Calculated mean nearest-neighbour distance, formation energy, band gap and density for crystals of space group Pm

The rows hold 8 crystals of space group Pm. Their mean nearest-neighbour distance, formation energy, band gap and density are calculated values, obtained with PBEsol in VASP.

| crystal | mean nearest-neighbour distance (Å) | formation energy (eV/atom) | band gap (eV) | density (g/cm³) |
|---|---|---|---|---|
| Ge6Te2Se3S | 2.6842 | -0.185 | 0.17 | 5.8 |
| ZrPtSiGe | 2.5734 | -0.606 | 0.00 | 9.5 |
| Si3Ge11Sn2 | 2.4510 | 0.060 | 0.00 | 4.9 |
| Ga2In2SeS3 | 2.4459 | -0.531 | 1.08 | 5.2 |
| MnFe5Co2NiPt | 2.4259 | 0.030 | 0.00 | 10.2 |
| AlGa2N3 | 1.9134 | -0.911 | 2.37 | 5.2 |
| AlGa2AsN4 | 1.9073 | -0.395 | 0.36 | 5.2 |
| AlGa2InO6 | 1.8888 | -2.104 | 1.89 | 5.7 |

Crystals with a larger band gap tend to have a lower formation energy. Ge6Te2Se3S and ZrPtSiGe go against this. Ge6Te2Se3S has the larger band gap (0.17 eV against 0.00 eV) but the higher formation energy (-0.185 eV/atom against -0.606 eV/atom). Of the crystals, 4 contain gallium. Their mean band gap is 1.43 eV, against 0.04 eV for the others.